This table reports calculated longitudinal speed of sound, Poisson's ratio, mean nearest-neighbour distance and Young's modulus for 9 crystals that contain sulfur. The calculations were made with r2SCAN in the unnamed plane-wave code.

\begin{tabular}{lrrrr}
\hline
crystal & longitudinal speed of sound (km/s) & Poisson's ratio & mean nearest-neighbour distance (Å) & Young's modulus (GPa) \\
\hline
Pb2SeS (P4/mmm) & 3.505 & 0.26 & 3.0388 & 78 \\
In2Ag2S3O (Pm) & 3.794 & 0.30 & 2.3265 & 60 \\
CdS (zinc blende) & 4.199 & 0.37 & 2.5452 & 47 \\
ZnAg2SnS4 (I-42m) & 4.237 & 0.37 & 2.4110 & 49 \\
Lu4SeS3 (Pm-3m) & 4.264 & 0.32 & 2.7132 & 117 \\
Cu2ZnSnS4 (I-42m) & 5.104 & 0.32 & 2.3203 & 84 \\
Mg3CdS4 (P-43m) & 5.570 & 0.35 & 2.4638 & 54 \\
BaTiS3 (cubic perovskite) & 5.734 & 0.27 & 2.6095 & 109 \\
MgS (zinc blende) & 6.539 & 0.34 & 2.4517 & 57 \\
\hline
\end{tabular}

A higher Young's modulus usually goes with a lower Poisson's ratio in this table. Lu4SeS3 does not fit this tendency: its Young's modulus is higher than that of Pb2SeS (117 GPa against 78 GPa), yet its Poisson's ratio is higher (0.32 against 0.26).